## Maximum shift of a host atom and defect formation energy of strontium vacancies in crystals that contain oxygen

Calculated values of the maximum shift of a host atom and defect formation energy for 9 strontium vacancies in crystals that contain oxygen are collected in the table. The calculations used PET-OMat-S in UPET.

\begin{tabular}{lrrrr}
\hline
crystal & crystal structure & defect & max. shift of a host atom (Å) & defect formation energy (eV) \\
\hline
SrO & rock salt & Sr vacancy, cell of 31 atoms & 0.19 & 7.308 \\
Sr5CdO6 & Pmmm & Sr vacancy (site 1 of 3), cell of 23 atoms & 0.24 & 7.704 \\
Sr2TiO4 & Fmmm & Sr vacancy, −2\% biaxial strain in the (110) plane, cell of 34 atoms & 0.24 & 7.625 \\
SrTiO3 & I4/mcm & Sr vacancy, cell of 39 atoms & 0.25 & 8.037 \\
SrCaCu2O4 & I4/mmm & Sr vacancy, cell of 31 atoms & 0.26 & 6.895 \\
Sr2TaInO6 & C2/m & Sr vacancy, cell of 29 atoms & 0.31 & 8.515 \\
BaSr2P2O8 & R-3m & Sr vacancy, cell of 25 atoms & 0.38 & 8.969 \\
Sr3LiSbO6 & R-3c & Sr vacancy, cell of 43 atoms & 0.54 & 7.777 \\
Ba3Sr3GaBiO2 & P-4m2 & Sr vacancy (12-fold site), cell of 29 atoms & 0.66 & 0.220 \\
\hline
\end{tabular}

- The Sr vacancy in Ba3Sr3GaBiO2 has the largest maximum shift of a host atom in the table, 0.66 Å, and the Sr vacancy in SrO the smallest, 0.19 Å.
- In this table, no clear link between the defect formation energy and the maximum shift of a host atom can be seen.
- The Sr vacancy in Sr2TiO4 and the Sr vacancy in Sr3LiSbO6 have nearly the same defect formation energy (7.625 eV and 7.777 eV), but clearly different values of maximum shift of a host atom: 0.24 Å and 0.54 Å.

Each defect is neutral, and its energy is counted for atoms exchanged with the pure elements.